Crystals that contain cadmium and their computed density, maximum zone-centre phonon frequency without LO shift, minimum optical phonon frequency and mean nearest-neighbour distance

The table below lists 11 crystals that contain cadmium together with their density, maximum zone-centre phonon frequency without LO shift, minimum optical phonon frequency and mean nearest-neighbour distance, all of which were calculated with MACE-MPA-0 in MACE 0.3.16.

```
crystal            structure  density (g/cm³)  max. phonon at Γ, no LO shift (cm⁻¹)  min. optical phonon at Γ (cm⁻¹)  mean nearest-neighbour distance (Å)
MgCdTe2                  R3m             4.56                                 229.8                               31                               2.8327
Ti2Cd                 I4/mmm             6.29                                 264.9                              106                               2.8317
CsNaCd8P6               Pmmm             4.89                                 255.8                              -69                               2.8140
ZnCd2Ag4Pd              R-3m             9.59                                 146.9                               43                               2.8052
MgCd2AsP                P3m1             5.32                                 201.6                               67                               2.7264
Cd4SeS3                 Pmm2             4.76                                 263.6                               38                               2.5911
NaCdHBr2                Pmmm             4.28                                1649.2                               37                               2.5610
ZrCdO3      cubic perovskite             5.83                                 595.0                             -182                               2.2490
GaInCd4O6               P2/m             7.44                                 419.6                             -194                               2.2291
LaTaCd2N4              I-4m2             8.70                                 604.5                             -231                               2.2135
Na2CdSe2O6              R-3m             4.01                                 781.8                             -130                               1.9187
```

The two ends of the table in minimum optical phonon frequency are Ti2Cd, with 106 cm⁻¹, and LaTaCd2N4, with -231 cm⁻¹, the former having the highest minimum optical phonon frequency and the latter the lowest minimum optical phonon frequency. If we order the crystals by minimum optical phonon frequency, we see that those with a higher minimum optical phonon frequency mostly also have a larger mean nearest-neighbour distance, though not in every case. A counterexample is provided by MgCd2AsP, whose minimum optical phonon frequency of 67 cm⁻¹ is higher than the 31 cm⁻¹ of MgCdTe2, while its mean nearest-neighbour distance (2.7264 Å) is nevertheless smaller than the 2.8327 Å of MgCdTe2. If we separate out the 3 crystals that contain oxygen, their mean minimum optical phonon frequency is -169 cm⁻¹, while the others average 3 cm⁻¹. Any mode listed here with a negative frequency is in fact imaginary, and so the structure, in the form tabulated, is not a stable one.